The table below covers 10 point defects in crystals that contain silicon. For each one it gives the defect formation energy and gap between filled and empty levels as I computed them with PBEsol in SIESTA.

```json
[
  {"crystal": "SiGe", "crystal structure": "P3m1", "defect": "Ge vacancy (site 1 of 4), cell of 31 atoms", "defect formation energy (eV)": 3.152, "gap between filled and empty levels (eV)": 0.00},
  {"crystal": "SiGe3", "crystal structure": "P2_1/m", "defect": "Si-on-Ge antisite (site 1 of 3), +2% biaxial strain in the (001) plane, cell of 32 atoms", "defect formation energy (eV)": -0.091, "gap between filled and empty levels (eV)": 0.00},
  {"crystal": "Si3Ge", "crystal structure": "Cm", "defect": "Si vacancy (site 7 of 9), cell of 23 atoms", "defect formation energy (eV)": 2.312, "gap between filled and empty levels (eV)": 0.00},
  {"crystal": "HfZn4SiO8", "crystal structure": "I-4", "defect": "Hf interstitial, cell of 29 atoms", "defect formation energy (eV)": 0.848, "gap between filled and empty levels (eV)": 0.59},
  {"crystal": "Si5Ge", "crystal structure": "Imm2", "defect": "Si vacancy (next to 2 Ge and 2 Si), cell of 29 atoms", "defect formation energy (eV)": 3.034, "gap between filled and empty levels (eV)": 0.00},
  {"crystal": "Si", "crystal structure": "C2/m", "defect": "Si vacancy (site 3 of 4), cell of 31 atoms", "defect formation energy (eV)": 2.477, "gap between filled and empty levels (eV)": 0.16},
  {"crystal": "SiC", "crystal structure": "P6_3mc", "defect": "C-on-Si antisite (site 1 of 3), cell of 48 atoms", "defect formation energy (eV)": 3.003, "gap between filled and empty levels (eV)": 1.38},
  {"crystal": "SnSiO4", "crystal structure": "Cmmm", "defect": "Si-on-Sn antisite, −1% biaxial strain in the (001) plane, cell of 24 atoms", "defect formation energy (eV)": -3.490, "gap between filled and empty levels (eV)": 1.92},
  {"crystal": "SiGe2SnO8", "crystal structure": "C2", "defect": "Si-on-Ge antisite, cell of 24 atoms", "defect formation energy (eV)": -3.513, "gap between filled and empty levels (eV)": 2.94},
  {"crystal": "SiGeSn2O8", "crystal structure": "P2/m", "defect": "Si-on-Ge antisite, cell of 48 atoms", "defect formation energy (eV)": -3.085, "gap between filled and empty levels (eV)": 1.24}
]
```

The defect formation energy ranges from -3.513 eV for the Si-on-Ge antisite in SiGe2SnO8 up to 3.152 eV for the Ge vacancy in SiGe. In general, the gap between filled and empty levels goes down as the defect formation energy goes up. Where the defect formation energy is higher, the gap between filled and empty levels tends to be smaller. I'd point to the C-on-Si antisite in SiC and the Si-on-Ge antisite in SiGe3 as one exception. The defect formation energy is 3.003 eV for the C-on-Si antisite in SiC and -0.091 eV for the Si-on-Ge antisite in SiGe3, while the gap between filled and empty levels is 1.38 eV for the C-on-Si antisite in SiC and 0.00 eV for the Si-on-Ge antisite in SiGe3, so the gap between filled and empty levels of the C-on-Si antisite in SiC is larger despite its higher defect formation energy. Averaged over the 3 crystals that contain tin, the defect formation energy is -3.363 eV. For the rest it is 2.105 eV. I find almost equal defect formation energy values for the Si vacancy in Si5Ge and the C-on-Si antisite in SiC, 3.034 eV and 3.003 eV, but a clear gap in the gap between filled and empty levels, 0.00 eV against 1.38 eV.